### Table of net spin moments per atom for crystals of four elements

I calculated the net spin moments per atom of 8 crystals of four elements with HSEsol, using the unnamed plane-wave code, and put the results in the table below. For the structures I used rVV10 relaxations done in advance, with a different method from the one used here. The mean atomic mass isn't a calculated result. It follows directly from the formula.

```
crystal	net moment per atom (μB)	mean atomic mass (u)
HfVPd3Se10 (Cm)	0.06	89.23
MnFeSeS (Pmm2)	1.74	55.45
VGe2SbSe5 (P3m1)	0.22	79.20
ZrVMo2Se8 (P-3m1)	0.09	80.49
Cr2SiGeSe6 (R3)	0.60	67.85
TiCrBr2O2 (Pmm2)	0.67	48.61
ReSnSeS3 (P3m1)	0.50	80.01
TiCrCl2O2 (Pmm2)	0.67	33.79
```

As a rough trend, the entries with a larger net spin moment per atom have a lower mean atomic mass. I'd point to MnFeSeS and TiCrCl2O2 as one exception. The net spin moment per atom is 1.74 μB for MnFeSeS and 0.67 μB for TiCrCl2O2, while the mean atomic mass is 55.45 u for MnFeSeS and 33.79 u for TiCrCl2O2, so the mean atomic mass of MnFeSeS is higher despite its larger net spin moment per atom. Taking only the 3 crystals that contain vanadium, the average net spin moment per atom is 0.12 μB. The remaining crystals average 0.84 μB.